Elastic constant C33 and volume per atom of crystals of three elements

The table below lists elastic constant C33 and volume per atom for 14 crystals of three elements, all calculated with LDA in CP2K 2026.2.

| crystal | structure | C33 (GPa) | volume per atom (Å³) |
|---|---|---|---|
| MgPbO2 | P4mm | 15.4 | 16.727 |
| CuPbO2 | P4mm | 36.3 | 14.285 |
| ZnPbTe2 | P6_3mc | 34.3 | 32.683 |
| BPS4 | I-4 | 79.7 | 17.773 |
| SbAsSe3 | R3m | 57.3 | 23.569 |
| TiMoS4 | P-6m2 | 66.3 | 17.249 |
| GaInSb2 | P-4m2 | 76.4 | 30.716 |
| Si2GeC | P-4m2 | 243.1 | 14.527 |
| BiClO | P4/nmm | 79.1 | 18.019 |
| CaPbO3 | R-3 | 156.2 | 13.766 |
| NaInTe2 | I4/mcm | 73.0 | 29.490 |
| In3AsP2 | P3m1 | 123.6 | 25.778 |
| BiSb3Se6 | R3m | 59.0 | 25.990 |
| YScP2 | P4/mmm | 247.7 | 19.619 |

Across these crystals, elastic constants C33 and volumes per atom vary without evident connection. Of the crystals listed, YScP2 has the highest elastic constant C33, 247.7 GPa, and MgPbO2 the lowest, 15.4 GPa.